For 12 crystals of four elements I calculated the mean nearest-neighbour distance, elastic constant C13 and elastic constant C33 with PET-OMat-S, using UPET 0.3.1. The results are in the table.

\begin{tabular}{lrrr}
\hline
crystal & mean nearest-neighbour distance (Å) & C13 (GPa) & C33 (GPa) \\
\hline
AlB4PN4 (R3m) & 1.631 & 109.09 & 653.4 \\
HfNb2CrC4 (R3m) & 2.203 & 159.66 & 401.9 \\
Zr2Si4Ge5C (P3m1) & 2.325 & 63.73 & 172.4 \\
HfCoWSi2 (I-4m2) & 2.465 & 155.52 & 299.6 \\
Fe2Co2NiPd (P3m1) & 2.487 & 42.14 & 281.2 \\
TiVMnFe (P4mm) & 2.503 & 101.50 & 384.8 \\
In4BSb2P3 (R3m) & 2.517 & 35.71 & 109.8 \\
TiNbAl2Ni4 (R-3m) & 2.541 & 123.84 & 272.6 \\
GaIn2SbAs2 (I-4m2) & 2.647 & 36.86 & 67.1 \\
NbAlRhW (P4mm) & 2.697 & 157.02 & 289.9 \\
NaZnCuTe2 (P-4m2) & 2.765 & 27.08 & 64.1 \\
BaSrIn4Bi4 (P-3m1) & 3.062 & 17.51 & 44.2 \\
\hline
\end{tabular}

Sorting by elastic constant C33 roughly reverses the order by mean nearest-neighbour distance, since higher elastic constants C33 tend to come with smaller mean nearest-neighbour distances. An exception is TiVMnFe: its elastic constant C33 is higher than that of Zr2Si4Ge5C (384.8 GPa against 172.4 GPa), yet its mean nearest-neighbour distance is larger (2.503 Å against 2.325 Å). BaSrIn4Bi4 has the largest mean nearest-neighbour distance in the table, 3.062 Å, and AlB4PN4 has the smallest mean nearest-neighbour distance, 1.631 Å.